**Table of density, volume per atom and band gap for crystals of three elements**

I calculated density, volume per atom and band gap for 8 crystals of three elements with MN15, using VASP 6.6.1. The results are collected in the table below. The mean atomic mass is given by the formula and was not part of the calculations.

<table>
<tr><th>crystal</th><th>density (g/cm³)</th><th>mean atomic mass (u)</th><th>volume per atom (Å³)</th><th>band gap (eV)</th></tr>
<tr><td>ZrTeO (P4/nmm)</td><td>6.56</td><td>78</td><td>19.81</td><td>2.7</td></tr>
<tr><td>In3As2P (I-4m2)</td><td>5.42</td><td>88</td><td>26.82</td><td>1.6</td></tr>
<tr><td>Al3As2P (I-4m2)</td><td>3.34</td><td>44</td><td>21.71</td><td>3.2</td></tr>
<tr><td>ZrSO (P4/nmm)</td><td>5.76</td><td>46</td><td>13.39</td><td>3.3</td></tr>
<tr><td>ZrSeO (P4/nmm)</td><td>7.04</td><td>62</td><td>14.64</td><td>3.0</td></tr>
<tr><td>InAgSe2 (I-42d)</td><td>5.72</td><td>95</td><td>27.64</td><td>2.1</td></tr>
<tr><td>Ga3As2P (I-4m2)</td><td>4.99</td><td>65</td><td>21.64</td><td>3.0</td></tr>
<tr><td>AgBiSe2 (R3m)</td><td>6.80</td><td>119</td><td>28.99</td><td>3.3</td></tr>
</table>

- On the whole, a larger volume per atom goes with a higher mean atomic mass in this table.
- This does not hold for Al3As2P and ZrTeO. Although Al3As2P has the larger volume per atom (21.71 Å³ against 19.81 Å³), its mean atomic mass of 44 u is lower than that of ZrTeO, 78 u.
- When only one element is replaced by the next heavier one in its group, the volume per atom does not change in one direction: Al3As2P 21.71 Å³, Ga3As2P 21.64 Å³, In3As2P 26.82 Å³.
- The mean volume per atom is 15.95 Å³ for the 3 crystals that contain oxygen and 25.36 Å³ for those that do not.